We calculated the band gaps of 9 crystals that contain scandium with PW91 in GPAW, and the table collects the results. A relaxation with r2SCAN preceded these calculations and fixed the structures. The mean atomic mass was obtained from the chemical formula rather than from the calculations. Not all of these crystals have been made, and calculations like these cannot show whether they can be.

| crystal | band gap (eV) | mean atomic mass (u) |
|---|---|---|
| ScCdGe (P6_3mc) | 0.000 | 77 |
| ScAuGe (P6_3mc) | 0.000 | 105 |
| Y3Sc3AlN7 (Cm) | 0.314 | 38 |
| Sc3AlIn3N7 (Cm) | 1.344 | 43 |
| Y2ScInN4 (Cm) | 0.995 | 49 |
| KScPb2O6 (Amm2) | 0.000 | 59 |
| ScNbO4 (P-4m2) | 1.881 | 34 |
| ScInO3 (R32) | 2.941 | 42 |
| Sc3Al2BN6 (P3m1) | 2.681 | 24 |

Crystals with a larger band gap mostly have a lower mean atomic mass. Sc3AlIn3N7 and Y3Sc3AlN7 go against this tendency: Sc3AlIn3N7 has the larger band gap (1.344 eV against 0.314 eV), yet its mean atomic mass, 43 u, is higher than that of Y3Sc3AlN7, 38 u.